## Elastic constant C44 and formation energy of crystals that contain rubidium

The elastic constant C44 and formation energy given here for 9 crystals that contain rubidium came from PBEsol calculations run in VASP 6.6.1.

```
crystal            C44 (GPa)  formation energy (eV/atom)
Rb2PtSi2 (P-3m1)         0.5                        0.03
Cs3RbF4 (Im-3m)          4.0                       -2.58
Rb2Ca2SbAs (P4mm)        6.9                       -0.82
Rb3NbO8 (I-42m)         10.3                       -1.50
Rb2AgI3 (P-3m1)         10.6                       -1.14
Rb2KNbO8 (I-42m)        10.8                       -1.49
Rb2MgF4 (I4/mmm)        14.4                       -3.13
RbLuSe2 (R-3m)          26.4                       -1.68
RbLuF4 (R-3m)           31.5                       -3.73
```

The formation energy was highest for Rb2PtSi2 and lowest for RbLuF4, with values of 0.03 eV/atom and -3.73 eV/atom. Where the elastic constant C44 was higher, the formation energy was mostly lower. An example that did not follow was Rb2AgI3 against Cs3RbF4. The elastic constant C44 was 10.6 GPa for Rb2AgI3 and 4.0 GPa for Cs3RbF4, yet the formation energy of Rb2AgI3 (-1.14 eV/atom) was higher than that of Cs3RbF4 (-2.58 eV/atom). Of the crystals in the table, 3 contain fluorine. Their mean formation energy was -3.15 eV/atom, against -1.10 eV/atom for the others.